### Crystals of space group P4mm that contain nickel: lattice parameter a and density

Here we list lattice parameter a and density for 6 crystals of space group P4mm that contain nickel. The calculations used PW91 and were run in SIESTA. Unlike the other values, the mean atomic mass does not come from the calculations. It is fixed by the formula.

```
crystal     a (Å)  density (g/cm³)  mean atomic mass (u)
Ga4NiCu4Pt  3.172             9.49                    79
Ga4NiCu4Au  3.138             9.21                    79
Ga4NiCu4Pd  3.113             8.46                    70
Ga4NiCu4Ir  3.079             9.66                    78
ZnCrFeNi    2.907             7.45                    58
CrFeNiCu    2.472             8.32                    58
```

In most cases, the lattice parameter a is larger where the mean atomic mass is higher. This is a tendency, not a rule. Ga4NiCu4Ir is an exception. Its mean atomic mass is higher than that of Ga4NiCu4Pd (78 u against 70 u). Yet its lattice parameter a is smaller: 3.079 Å against 3.113 Å. Ga4NiCu4Pt has the largest lattice parameter a in the table, 3.172 Å. CrFeNiCu has the smallest lattice parameter a, 2.472 Å. Not all of these crystals may be possible to make. Calculations of this kind do not show this. Some exist only on paper.